The unnamed code was used to calculate the density and mean nearest-neighbour distance of 8 crystals that contain ruthenium with HSE12, and the results were entered in the table. The mean atomic mass came from the formula alone and needed no calculation.

```
crystal  structure  density (g/cm³)  mean atomic mass (u)  mean nearest-neighbour distance (Å)
Ru3WO8        Immm             8.04                 51.25                                 1.89
Al2Ru         Pnma             6.28                 51.68                                 2.54
Al4RuOs     P2_1/c             8.05                 66.54                                 2.55
Al4RuOs     Pmc2_1             8.04                 66.54                                 2.55
TiCu4Ru      F-43m             8.84                 67.19                                 2.51
AlRu7       I4/mmm            11.41                 91.81                                 2.57
Ru8W        I4/mmm            13.59                110.27                                 2.63
PtRu        P4/nmm            17.47                148.07                                 2.63
```

The table showed a tendency for crystals of higher mean atomic mass to have a larger mean nearest-neighbour distance. The tendency did not hold for TiCu4Ru and Al4RuOs (P2_1/c). With a higher mean atomic mass (67.19 u against 66.54 u), TiCu4Ru nevertheless had the smaller mean nearest-neighbour distance of the two (2.51 Å against 2.55 Å). Although the mean atomic mass of Ru3WO8 (51.25 u) was close to that of Al2Ru (51.68 u), the mean nearest-neighbour distance differed markedly between them, 1.89 Å against 2.54 Å.